For 8 films that contain oxygen, the band gap, electron affinity and ionisation energy were computed at the HSE06@PBE level with GPAW 26.7.0. The results are collected in the table. The geometries used here had been relaxed with PBEsol.

| crystal | crystal structure | film | band gap (eV) | electron affinity (eV) | ionisation energy (eV) |
|---|---|---|---|---|---|
| MgGeO3(001) | C2/c | 5.1 Å | 4.589 | 3.15 | 7.740 |
| Al2O3(11-20) | R3m | 9.0 Å | 5.107 | 2.94 | 8.050 |
| Y2O3(0001) | R-3c | 12.4 Å | 3.680 | 0.96 | 4.641 |
| In2O3(0001) | R-3c | 14.6 Å | 2.661 | 4.90 | 7.562 |
| BaO(110) | rock salt | 5.9 Å | 2.297 | 1.36 | 3.660 |
| AlGaO3(11-20) | R-3 | 7.3 Å | 4.071 | 4.31 | 8.386 |
| Bi2O3(010) | P2_1/c | 4.0 Å | 4.285 | 1.92 | 6.209 |
| Lu2O3(0001) | P-3m1 | 11.4 Å | 5.641 | 2.37 | 8.009 |

Crystals with a higher ionisation energy tend to have a larger electron affinity as well. Against this trend, the electron affinity of Al2O3(11-20) (2.94 eV) is smaller than that of In2O3(0001) (4.90 eV), even though the ionisation energy of Al2O3(11-20) (8.050 eV) is higher than that of In2O3(0001) (7.562 eV). Of all entries, the electron affinity is largest for In2O3(0001) (4.90 eV) and smallest for Y2O3(0001) (0.96 eV).